Calculations with rVV10 in VASP gave the formation energy and lattice parameter a shown here. The set covers 7 crystals of space group P-6m2 that contain arsenic. The column of mean atomic mass needs no calculation. The formula fixes it.

```
crystal   formation energy (eV/atom)  mean atomic mass (u)  a (Å)
PbBiAsI2                      -0.262                   149  4.739
LuPbAsI2                      -0.606                   142  4.586
InPbAsI2                      -0.403                   130  4.457
YPbAsI2                       -0.643                   125  4.653
ScPbAsI2                      -0.626                   116  4.446
GaBAs2                         0.652                    58  3.831
B2AsN                          0.687                    28  3.069
```

Of all entries, PbBiAsI2 shows the largest lattice parameter a, 4.739 Å. At the other end is B2AsN, with 3.069 Å. In most cases, where the mean atomic mass is higher, the lattice parameter a is larger. Compare LuPbAsI2 and YPbAsI2. LuPbAsI2 has the higher mean atomic mass, 142 u against 125 u. Its lattice parameter a, 4.586 Å, is still smaller than the 4.653 Å of YPbAsI2.